This page collects 6 crystals that contain chlorine together with their density, minimum direct gap and volume per atom, which we calculated with rev-vdW-DF2 using CP2K 2026.2. The mean atomic mass is not a result of the calculations but follows directly from the chemical formula.

| crystal | density (g/cm³) | minimum direct gap (eV) | volume per atom (Å³) | mean atomic mass (u) |
|---|---|---|---|---|
| ScInAsCl (R3m) | 3.772 | 1.53 | 29.727 | 67.54 |
| Cs2PtCl6 (Fm-3m) | 4.168 | 1.75 | 29.821 | 74.84 |
| CsAg2Cl3 (Cmcm) | 4.188 | 2.23 | 30.070 | 75.83 |
| TiCl4 (P2/c) | 2.546 | 2.36 | 24.737 | 37.93 |
| ZrCl4 (P2/c) | 2.852 | 3.45 | 27.137 | 46.60 |
| HfCl4 (P2/c) | 3.998 | 3.87 | 26.604 | 64.06 |

Looking at the density, the values span from 2.546 g/cm³ for TiCl4 to 4.188 g/cm³ for CsAg2Cl3. Sorting the table by mean atomic mass shows the density mostly rising with it, so crystals with a higher mean atomic mass usually have a higher density. ScInAsCl and HfCl4 break the pattern: ScInAsCl has the higher mean atomic mass of the two (67.54 u versus 64.06 u), and still its density (3.772 g/cm³) is lower than that of HfCl4 (3.998 g/cm³). Density is the mean atomic mass divided by the volume per atom, so the lower density of ScInAsCl compared with HfCl4, despite its heavier atoms, comes down to space: 29.727 Å³ per atom for ScInAsCl against 26.604 Å³ for HfCl4. A clean trend appears in the series TiCl4 2.546 g/cm³, ZrCl4 2.852 g/cm³, HfCl4 3.998 g/cm³: as one element is exchanged for the next one down its group, the density goes up at each step.